# Maximum zone-centre phonon frequency without LO shift and minimum optical phonon frequency of crystals that contain tin

For 10 crystals that contain tin, this entry gives maximum zone-centre phonon frequency without LO shift and minimum optical phonon frequency as obtained from rigid-ion Morse calculations in LAMMPS. Being fixed by the formula, the mean atomic mass is listed for reference and was not calculated.

| crystal | mean atomic mass (u) | max. phonon at Γ, no LO shift (cm⁻¹) | min. optical phonon at Γ (cm⁻¹) |
|---|---|---|---|
| TiSiSn2O8 (P-1) | 36.78 | 906.7 | 153.5 |
| Mg2SnO4 (spinel) | 33.05 | 828.7 | 138.6 |
| MnSnO3 (R3c) | 44.33 | 799.1 | 132.1 |
| Sr6SnO8 (Fm-3m) | 51.49 | 613.6 | 77.5 |
| Si2SnO6 (C222) | 30.10 | 1062.6 | -57.9 |
| SrCaZrSnO6 (P4mm) | 43.36 | 950.7 | -65.6 |
| ZrTiSn2O8 (I-4) | 42.04 | 831.9 | -68.4 |
| SrCaSn2O6 (I-42m) | 46.11 | 862.4 | -96.7 |
| Si3SnO8 (R3m) | 27.58 | 1134.1 | -170.1 |
| MgAl2SnO6 (R32) | 29.30 | 878.5 | -191.3 |

The mean atomic mass and the maximum zone-centre phonon frequency without LO shift mostly move in opposite directions in this table. Against the trend, SrCaZrSnO6 combines a higher mean atomic mass than Mg2SnO4 (43.36 u versus 33.05 u) with a higher maximum zone-centre phonon frequency without LO shift (950.7 cm⁻¹ versus 828.7 cm⁻¹). Between Sr6SnO8, at 613.6 cm⁻¹, and Si3SnO8, at 1134.1 cm⁻¹, lie all other maximum zone-centre phonon frequencies without LO shift of the table. A mean maximum zone-centre phonon frequency without LO shift of 1034.5 cm⁻¹ holds for the 3 crystals that contain silicon. For the remaining crystals it is 823.6 cm⁻¹. Where a phonon frequency in the table is negative, it should be read as imaginary. The structure in that case is not stable in this form.